# Minimum direct gaps of crystals of three elements: calculated values

We calculated the minimum direct gaps of 7 crystals of three elements with PBEsol+SOC, using GPAW, and collected the results in the table below. All calculations used structures previously relaxed with PBEsol. The column for mean atomic mass followed from the composition alone and did not depend on the calculations.

| crystal | structure | minimum direct gap (eV) | mean atomic mass (u) |
|---|---|---|---|
| AlBP2 | P-4m2 | 0.6 | 24.9 |
| Si3SnC4 | P-43m | 1.7 | 31.4 |
| Al2InAs3 | Imm2 | 0.9 | 65.6 |
| ZrHfS4 | I-4m2 | 0.5 | 66.3 |
| Cs2PdC2 | P-3m1 | 1.6 | 79.3 |
| Al2InSb3 | Imm2 | 0.6 | 89.0 |
| VCu3Te4 | P-43m | 0.9 | 94.0 |

The extremes of the minimum direct gap were 1.7 eV for Si3SnC4 and 0.5 eV for ZrHfS4. We found no systematic connection between the mean atomic mass and the minimum direct gap here. The 3 crystals that contain aluminium had a mean minimum direct gap of 0.7 eV, compared with 1.2 eV for the others.